For 10 point defects in crystals that contain selenium, the gap between filled and empty levels and defect formation energy were obtained from PBEsol calculations in GPAW 26.7.0 and are collected in the following table.

| crystal | crystal structure | defect | gap between filled and empty levels (eV) | defect formation energy (eV) |
|---|---|---|---|---|
| PbSe | I4/mmm | Li interstitial, +1% biaxial strain in the (001) plane, cell of 33 atoms | 0.00 | -0.682 |
| Pb3SeS2 | P-3m1 | O interstitial, cell of 37 atoms | 0.08 | -0.362 |
| ZrHfSe4 | I-4m2 | Hf-on-Zr antisite, cell of 30 atoms | 0.00 | 0.133 |
| Sb2Te2Se | – | Te-on-Se antisite, sheet, cell of 35 atoms | 0.78 | 0.198 |
| ZrHf3Si4Se2S2 | I4mm | Se-on-S antisite, cell of 48 atoms | 0.00 | 0.506 |
| MnSe | rock salt | H interstitial, cell of 29 atoms | 0.15 | 1.185 |
| SnPb4Se5 | R-3m | Pb vacancy (site 2 of 2), cell of 29 atoms | 0.00 | 1.785 |
| GaCuSe2 | I-42d | Se interstitial, cell of 33 atoms | 0.20 | 2.062 |
| SnPb4TeSe4 | R3m | Sn-on-Se antisite (site 4 of 4), cell of 30 atoms | 0.00 | 2.092 |
| AlGaAg2Se4 | I-4 | Ag-on-Ga antisite, cell of 32 atoms | 0.00 | 2.370 |

The defect formation energy ranges from -0.682 eV for the Li interstitial in PbSe to 2.370 eV for the Ag-on-Ga antisite in AlGaAg2Se4. When the defect formation energy is compared with the gap between filled and empty levels, no clear pattern emerges.